**Point defects in crystals that contain oxygen: distance to the site's neighbours, maximum gap near the Fermi level and change in volume per atom**

In this table, 12 point defects in crystals that contain oxygen appear with their distance to the site's neighbours, maximum gap near the Fermi level and change in volume per atom. None of the numbers were measured. All were calculated with PBEsol in Quantum ESPRESSO 7.5.

| crystal | crystal structure | defect | mean distance to neighbours (Å) | max. gap near the Fermi level (eV) | change in volume (%) |
|---|---|---|---|---|---|
| K2MoO4 | spinel | 12.5% V | 1.718 | 4.08 | -0.449 |
| BaTiO3 | R3m | 16.7% N | 2.039 | 0.77 | 1.073 |
| Si2GeO6 | C2 | 25% B | 1.463 | 4.34 | -5.999 |
| Zn2SiO4 | I-42d | In-doped, cell of 28 atoms | 2.028 | 2.15 | 4.809 |
| ScAl2InO6 | R3 | 12.5% Si | 1.817 | 3.04 | -0.659 |
| Ba2TiPbO6 | Fm-3m | F-doped, cell of 30 atoms | 2.244 | 0.87 | 2.424 |
| ZrO2 | rutile | Ge-doped, cell of 24 atoms | 1.950 | 2.76 | -3.197 |
| Al3InO6 | R3 | Si-doped, cell of 40 atoms | 1.842 | 3.39 | 0.079 |
| In2O3 | R-3c | 25% Cd | 2.270 | 1.01 | 1.884 |
| BaZrO3 | cubic perovskite | 16.7% N | 2.173 | 1.75 | 2.016 |
| Zn3CdO4 | Pm | Mg-doped, cell of 32 atoms | 1.988 | 0.40 | 0.117 |
| SiGeO4 | Cmmm | Sb-doped, +1% biaxial strain in the (001) plane, cell of 24 atoms | 2.031 | 1.71 | 4.678 |

As a tendency, distance to the site's neighbours drops as maximum gap near the Fermi level grows. Entries with a larger maximum gap near the Fermi level generally show a smaller distance to the site's neighbours. Against this tendency, BaZrO3 with 16.7% N has a larger maximum gap near the Fermi level than Mg-doped Zn3CdO4 (1.75 eV against 0.40 eV) but a larger distance to the site's neighbours (2.173 Å against 1.988 Å). The largest maximum gap near the Fermi level in the table belongs to Si2GeO6 with 25% B, at 4.34 eV, and the smallest to Mg-doped Zn3CdO4, at 0.40 eV. For the crystals that contain barium, 3 in number, the mean maximum gap near the Fermi level is 1.13 eV. The rest come to 2.54 eV.